**Band gap and net spin moment per atom for crystals that contain oxygen**

For 11 crystals that contain oxygen, the band gap and net spin moment per atom were calculated in VASP at the HSE03 level and are listed in the table. The crystal structures were relaxed beforehand with PBEsol.

```
crystal,structure,band gap (eV),net moment per atom (μB)
Gd2SO2,P-3m1,3.901,2.8
LiCrO2,R-3m,3.802,0.8
TaCrO4,I4_1md,3.423,0.5
Ba2NbFeO6,P4/mmm,0.000,0.5
K2NiO2,I4/mmm,3.281,0.4
VO2,P4_2/mnm,0.000,0.3
CsVMo2O8,P-3m1,0.000,0.2
Ti2TaNbO8,C2/m,0.000,0.2
CuH4Cl2O2,C2/m,2.780,0.1
HfTi2NbO8,Cmmm,0.000,0.1
InCuSn2O6,Pmm2,0.000,0.0
```

Crystals with a larger band gap mostly have a larger net spin moment per atom as well. CuH4Cl2O2 and Ba2NbFeO6 break the pattern. CuH4Cl2O2 has the larger band gap, 2.780 eV to 0.000 eV, but its net spin moment per atom is smaller, 0.1 μB to 0.5 μB. Of all entries, Gd2SO2 reaches the largest net spin moment per atom with 2.8 μB, while InCuSn2O6 stays at 0.0 μB, the smallest value listed.